The table below lists the effective electron mass and effective hole mass of 9 crystals that contain tin, calculated with PBEsol in VASP 6.6.1.

| crystal | structure | electron mass (mₑ) | hole mass (mₑ) |
|---|---|---|---|
| Si3GeSn4O16 | Immm | 0.3 | 1.33 |
| HfZnGeSnO6 | R3 | 0.6 | 2.43 |
| KLiSnN2 | P-4m2 | 0.2 | 1.84 |
| Li8SnO6 | P6_3cm | 0.6 | 2.01 |
| TiSnO4 | C2 | 0.8 | 1.35 |
| HfSnO4 | P-42_1m | 0.4 | 1.69 |
| SnC5N8 | I-4 | 1.2 | 1.83 |
| WSn2O5 | C2/m | 0.8 | 1.77 |
| SiSn3O8 | C2 | 0.3 | 2.29 |

The effective electron mass is largest for SnC5N8 (1.2 mₑ) and smallest for KLiSnN2 (0.2 mₑ). We find no systematic dependence of the effective hole mass on the effective electron mass among these crystals.